Results for crystals of space group R3m: minimum direct gap and mean nearest-neighbour distance

We calculate the minimum direct gap and mean nearest-neighbour distance of 9 crystals of space group R3m with LAK, using VASP, and collect the values in the table below.

| crystal | minimum direct gap (eV) | mean nearest-neighbour distance (Å) |
|---|---|---|
| YSc2Ga2N5 | 2.030 | 2.233 |
| AlBN2 | 5.095 | 1.649 |
| MgHgTe2 | 0.504 | 2.848 |
| MgZnO2 | 2.363 | 1.981 |
| ZnCdTe2 | 1.193 | 2.747 |
| YSc2In2N5 | 2.289 | 2.321 |
| MgZnTe2 | 1.937 | 2.731 |
| YSc2Al2N5 | 1.917 | 2.190 |
| GaAlN2 | 3.462 | 1.912 |

In general, the mean nearest-neighbour distance falls as the minimum direct gap rises, although not in every case. YSc2In2N5 departs from this tendency: its minimum direct gap is larger than that of YSc2Al2N5 (2.289 eV against 1.917 eV), yet its mean nearest-neighbour distance is larger (2.321 Å against 2.190 Å). Of all entries, MgHgTe2 reaches the largest mean nearest-neighbour distance (2.848 Å), while AlBN2 shows the smallest (1.649 Å).